We calculated the mean nearest-neighbour distance, density and band gap of 7 crystals that contain tin using LDA as implemented in Quantum ESPRESSO 7.5. The table below collects the values.

\begin{tabular}{lrrrr}
\hline
crystal & structure & mean nearest-neighbour distance (Å) & density (g/cm³) & band gap (eV) \\
\hline
CoAuSn2 & Imm2 & 2.576 & 11.01 & 0.0 \\
HfSiSnO6 & P2 & 1.741 & 4.01 & 3.5 \\
MgSn2O5 & Cmcm & 2.003 & 5.57 & 2.1 \\
Mg4GeSn & P4/mmm & 2.777 & 3.53 & 0.0 \\
SnClF & P6\_3/mmc & 2.401 & 3.22 & 1.9 \\
SiGeSn2O8 & I-4m2 & 1.747 & 5.96 & 1.9 \\
SnPbTe2 & P4/mmm & 3.148 & 7.72 & 0.0 \\
\hline
\end{tabular}

Crystals with a larger band gap mostly had a smaller mean nearest-neighbour distance. A counterexample came from MgSn2O5 and SiGeSn2O8: with 2.1 eV the band gap of MgSn2O5 was larger than the 1.9 eV of SiGeSn2O8, but its mean nearest-neighbour distance of 2.003 Å was larger than 1.747 Å. No crystal in the table exceeded the mean nearest-neighbour distance of SnPbTe2, which came to 3.148 Å, and none fell below the 1.741 Å of HfSiSnO6.